Table of volume per atom and lattice parameter c for crystals of space group I4mm that contain oxygen

This table contains calculated values of the volume per atom and lattice parameter c for 10 crystals of space group I4mm that contain oxygen. The calculations were made with PW91 in SIESTA 5.4.2.

\begin{tabular}{lrr}
\hline
crystal & volume per atom (Å³) & c (Å) \\
\hline
HfWO5 & 19.5 & 9.625 \\
TaNbO5 & 19.1 & 9.576 \\
WSnO5 & 19.3 & 9.396 \\
TaSbO5 & 19.1 & 9.321 \\
NbWO5 & 18.6 & 9.291 \\
TiWO5 & 17.7 & 9.231 \\
TaVO5 & 17.2 & 9.125 \\
WMoO5 & 17.9 & 9.004 \\
VWO5 & 16.7 & 8.888 \\
BaSrTi2O6 & 12.8 & 8.128 \\
\hline
\end{tabular}

A tendency is seen for the lattice parameter c to be larger in crystals whose volume per atom is larger. This does not hold for WSnO5 and TaNbO5. The volume per atom of WSnO5 is larger, 19.3 Å³ against 19.1 Å³, while its lattice parameter c is smaller, 9.396 Å against 9.576 Å. HfWO5 has the largest volume per atom of the table, 19.5 Å³, and BaSrTi2O6 the smallest, 12.8 Å³.